# Crystals of four elements: maximum atomic spin moment and density

This section reports calculated values of the maximum atomic spin moment and density for 10 crystals of four elements. All calculations were carried out in VASP 6.6.1 at the PBE+D3(BJ) level.

| crystal | structure | max. spin moment of an atom (μB) | density (g/cm³) |
|---|---|---|---|
| Ti2V2SeS7 | Pm | 0.8 | 3.910 |
| Al2CuSiO6 | P-3m1 | 0.6 | 3.926 |
| ZrHfV2S8 | C2/m | 1.0 | 4.624 |
| VSnSe2S2 | P2/m | 1.0 | 5.188 |
| VAlAs2I2 | Amm2 | 2.3 | 5.309 |
| VFeTe2S2 | Cm | 1.1 | 6.251 |
| ZrV3Te2Se6 | Pm | 1.3 | 6.297 |
| VSn2Te3Se3 | P3m1 | 1.5 | 6.530 |
| VBiTe2Se2 | P2/m | 1.1 | 7.092 |
| VPtTe2Se2 | Pm | 1.2 | 8.327 |

- The highest density in the table belongs to VPtTe2Se2 (8.327 g/cm³), whereas the lowest density is found for Ti2V2SeS7 (3.910 g/cm³).
- As a rule, though not without exceptions, a higher density is accompanied by a larger maximum atomic spin moment.
- A counterexample is provided by VBiTe2Se2 and VAlAs2I2. The former has the higher density, 7.092 g/cm³ as opposed to 5.309 g/cm³, but the smaller maximum atomic spin moment, 1.1 μB as opposed to 2.3 μB.
- Separating out the 5 crystals that contain tellurium gives a mean density of 6.899 g/cm³ for this subset and 4.591 g/cm³ for the others.